# Density and volume per atom of elemental crystals

The table below lists the density and volume per atom of 12 elemental crystals, which I calculated with PBEsol+rVV10 in Quantum ESPRESSO.

| crystal | density (g/cm³) | volume per atom (Å³) |
|---|---|---|
| Cu (Cmcm) | 9.2 | 11.53 |
| Ir (fcc) | 23.1 | 13.79 |
| Pt (fcc) | 22.1 | 14.64 |
| Pt (bcc) | 21.9 | 14.77 |
| Al (fcc) | 2.8 | 16.20 |
| Ga (I4/mmm) | 6.8 | 16.99 |
| Nb (fcc) | 8.7 | 17.72 |
| As (Pm-3m) | 6.5 | 19.05 |
| Sb (Pm-3m) | 7.2 | 27.96 |
| Pb (fcc) | 12.1 | 28.41 |
| Na (bcc) | 1.1 | 34.91 |
| Na (P6_3/mmc) | 1.1 | 34.97 |

In general, a larger volume per atom goes with a lower density in this set, with some exceptions. Not every crystal fits. Compared with Al, Pb has a larger volume per atom (28.41 Å³ versus 16.20 Å³) but a higher density (12.1 g/cm³ versus 2.8 g/cm³). Pb is the denser of the two even with the larger volume per atom. The reason is the mean atomic mass, which is 207.2 u for Pb and 27.0 u for Al. I find the largest volume per atom for Na (P6_3/mmc), 34.97 Å³, and the smallest volume per atom for Cu, 11.53 Å³.